## Results for nitrogen-doped crystals: substitution energy and change in volume per atom

For 11 nitrogen-doped crystals, the substitution energy and change in volume per atom were calculated with SevenNet-l3i5 using SevenNet, and the results are given below.

| crystal | crystal structure | defect | substitution energy (eV) | change in volume (%) |
|---|---|---|---|---|
| TaC | rock salt | N-doped, cell of 32 atoms | −0.776 | −0.24 |
| Si4SnC5 | P3m1 | N-doped, cell of 40 atoms | −0.775 | −0.24 |
| Ti2O | CdI2 type | N-doped, cell of 27 atoms | 2.148 | 0.60 |
| CuO | P4_2/mmc | N-doped, cell of 32 atoms | 2.835 | −0.34 |
| Na2Zn2O3 | P4_32_12 | N-doped, cell of 28 atoms | 4.392 | 0.52 |
| GeSn3O8 | Immm | N-doped, cell of 24 atoms | 4.590 | 0.77 |
| TiO2 | C2 | N-doped, cell of 24 atoms | 4.669 | 1.06 |
| HfSnO4 | Cmmm | N-doped, cell of 24 atoms | 4.771 | 0.91 |
| LiGaO2 | R-3m | N-doped, cell of 28 atoms | 5.084 | 0.68 |
| Al3GaO6 | R3 | N-doped, cell of 40 atoms | 5.365 | 0.66 |
| MgO | I4/mmm | N-doped, −1.2% biaxial strain in the (001) plane, cell of 32 atoms | 5.563 | 0.80 |

For most crystals in the table, a larger change in volume per atom is accompanied by a higher substitution energy. Against this tendency, the substitution energy of N-doped TiO2 (4.669 eV) is lower than that of N-doped Al3GaO6 (5.365 eV), even though the change in volume per atom of N-doped TiO2 (1.06 %) is larger than that of N-doped Al3GaO6 (0.66 %). The change in volume per atom ranges from −0.34 % for N-doped CuO to 1.06 % for N-doped TiO2. Defects are modelled as neutral. The atoms added or removed are exchanged with the pure elements in the energies given.